In a series of Quantum ESPRESSO calculations with PBEsol, the phonon-limited electron mobility at 300 K and heat capacity at 300 K were determined for 6 crystals that contain zinc, and the table summarizes the outcome. For the mobility, the bands were fitted to HSE06 in VASP, and the electron–phonon couplings come from a GGA in Quantum ESPRESSO.

```
crystal             electron mobility at 300 K (cm²/(V s))  isobaric heat capacity at 300 K (J/(K·mol of atoms))
ZnO (zinc blende)                                      314                                                  20.1
ZnS (zinc blende)                                      459                                                  22.6
ZnSe (zinc blende)                                     796                                                  23.8
ZnTe (zinc blende)                                    1425                                                  24.1
Zn2SeS (P-4m2)                                         545                                                  23.2
MgZnTe2 (P-4m2)                                        671                                                  23.8
```

The heat capacity at 300 K and the phonon-limited electron mobility at 300 K broadly rise together: crystals whose heat capacity at 300 K is higher usually also have a higher phonon-limited electron mobility at 300 K. The phonon-limited electron mobility at 300 K spans a range from 314 cm²/(V s) for ZnO up to 1425 cm²/(V s) for ZnTe.